Data set: outward shift of the neighbours, defect formation energy and density of states near the Fermi level of point defects in crystals that contain copper

For each of 15 point defects in crystals that contain copper, the file records the outward shift of the neighbours, defect formation energy and density of states near the Fermi level as calculated with PBE using GPAW 26.7.0.

```
crystal	crystal structure	defect	mean outward shift of neighbours (Å)	defect formation energy (eV)	DOS within 0.4 eV of the Fermi level (states/eV per atom)
BaGa4Cu3	P4/mmm	Cu vacancy (5-fold site), cell of 31 atoms	0.140	0.264	0.4
TiCu	WC type	Ti-on-Cu antisite, cell of 36 atoms	0.084	-0.638	1.0
MgZrCu2C2	P4/mmm	Mg-on-Zr antisite, cell of 24 atoms	0.064	2.276	0.4
Cu3Au	Cu3Au type	Au-on-Cu antisite, cell of 32 atoms	0.056	0.307	0.3
AlCu	R-3m	Al-on-Cu antisite, cell of 32 atoms	0.024	0.007	0.3
Mn2CoCuSb2	R3m	Mn vacancy (4-fold site), cell of 23 atoms	0.000	0.185	0.4
Al2Cu	CdI2 type	Cu vacancy, cell of 26 atoms	-0.013	0.800	0.3
ZnBe4Cu	F-43m	Cu vacancy, cell of 47 atoms	-0.014	1.503	0.2
MgCu2	cubic Laves	Mg vacancy, cell of 23 atoms	-0.016	1.057	0.4
TaCu	R-3m	Cu-on-Ta antisite, cell of 32 atoms	-0.023	0.429	0.7
Cu	fcc	Cu vacancy, cell of 26 atoms	-0.026	0.923	0.3
Be4AlCu	Imm2	Be-on-Al antisite, −4.5% biaxial strain in the (110) plane, cell of 36 atoms	-0.039	-0.217	0.2
ZrCuSiAs	P4/nmm	As vacancy, cell of 31 atoms	-0.052	2.115	0.2
Al5Cu4Ag	C2/m	Cu vacancy (12-fold site), cell of 29 atoms	-0.054	0.634	0.2
MgCuAs	P4/nmm	As vacancy, cell of 23 atoms	-0.079	1.869	0.2
```

On the whole, density of states near the Fermi level and outward shift of the neighbours rise together: where the density of states near the Fermi level is higher, the outward shift of the neighbours tends to be larger as well. The Cu-on-Ta antisite in TaCu and the Au-on-Cu antisite in Cu3Au go against this tendency. The density of states near the Fermi level of the Cu-on-Ta antisite in TaCu is higher (0.7 states/eV per atom compared with 0.3 states/eV per atom), but its outward shift of the neighbours, at −0.023 Å, is smaller than the 0.056 Å of the Au-on-Cu antisite in Cu3Au. The largest outward shift of the neighbours in the table belongs to the Cu vacancy in BaGa4Cu3 (0.140 Å), and the smallest to the As vacancy in MgCuAs (−0.079 Å).

The defects are treated as neutral. Atoms added or removed are taken from or returned to the pure elements.